Below are work function and density of states near the Fermi level of 15 films that contain titanium. All values come from LDA calculations run in SIESTA. Before these runs, all structures were relaxed using PBE.

| crystal | crystal structure | film | work function (eV) | DOS within 0.2 eV of the Fermi level (states/eV per atom) |
|---|---|---|---|---|
| TiPdSi2(010) | P2_1/m | 7.1 Å | 4.59 | 0.64 |
| TiGe2(001) | Fddd | 11.0 Å | 4.20 | 0.77 |
| TiVC2(10-10) | R-3m | 5.2 Å | 4.11 | 0.58 |
| HfTiGe2(010) | Amm2 | 5.8 Å | 4.10 | 0.82 |
| TiSi(010) | Pnma | 11.0 Å | 3.96 | 0.58 |
| ZrTiSi2(100) | Pmn2_1 | 5.6 Å | 3.87 | 0.56 |
| TiMoN2(11-20) | P-6m2 | 4.3 Å | 3.85 | 0.70 |
| Ti2CN(110) | P4/mmm | 8.6 Å | 3.78 | 0.27 |
| Ti2SiGe(010) | C2/m | 3.7 Å | 3.78 | 1.65 |
| HfTiSi2(010) | P2_1/m | 7.4 Å | 3.77 | 0.60 |
| HfTi3(110) | P4/mmm | 10.6 Å | 3.52 | 1.92 |
| ZrTi2N3(001) | Immm | 9.3 Å | 3.45 | 0.36 |
| Ti2NCl(11-20) | P-6m2 | 7.5 Å | 3.33 | 0.80 |
| ZrTiN2(10-10) | R-3m | 3.6 Å | 3.28 | 0.72 |
| Ti2O3(0001) | R-3c | 9.3 Å | 2.77 | 1.05 |

The work function and the density of states near the Fermi level show no clear relation in this table. The density of states near the Fermi level spans 0.27 states/eV per atom (Ti2CN(110)) to 1.92 states/eV per atom (HfTi3(110)). With almost equal work function, 3.85 eV for TiMoN2(11-20) and 3.78 eV for Ti2SiGe(010), the two still differ clearly in density of states near the Fermi level, at 0.70 states/eV per atom and 1.65 states/eV per atom. Of the entries, 3 contain hafnium. Their density of states near the Fermi level averages 1.11 states/eV per atom, that of the others 0.72 states/eV per atom.